The table below lists the minimum direct gap and surface energy of 11 films that contain selenium, calculated with PBE in GPAW.

| crystal | crystal structure | film | minimum direct gap (eV) | surface energy (J/m²) |
|---|---|---|---|---|
| HgSe(10-10) | P3_221 | 4.9 Å | 0.9 | 0.36 |
| SnPbSe2(100) | P4/nmm | 6.5 Å | 1.0 | 0.35 |
| GeSnTeSe(11-20) | R3m | 4.2 Å | 1.1 | 0.16 |
| BaAg2SnSe4(010) | I222 | 11.6 Å | 1.1 | 0.15 |
| RbLuSe2(11-20) | R-3m | 6.2 Å | 1.5 | 0.55 |
| ZnHgSe2(11-20) | R3m | 4.2 Å | 1.6 | 0.13 |
| Zn2TeSe(11-20) | R3m | 8.4 Å | 1.7 | 0.23 |
| Zn2Cd3TeSe4(010) | Cm | 4.3 Å | 2.0 | 0.20 |
| CsRbLu2Se4(010) | C2/m | 8.4 Å | 2.1 | 0.39 |
| Zn2SeS(11-20) | R3m | 5.9 Å | 2.1 | 0.38 |
| AlAgSeS(010) | Cc | 4.2 Å | 3.0 | 0.27 |

The upper end of the surface energy range was 0.55 J/m², for RbLuSe2(11-20). The lower end was 0.13 J/m², for ZnHgSe2(11-20). The surface energy did not follow the minimum direct gap in any evident way. Averaged over the 3 crystals that contain tellurium, the surface energy was 0.20 J/m². For the rest it was 0.32 J/m².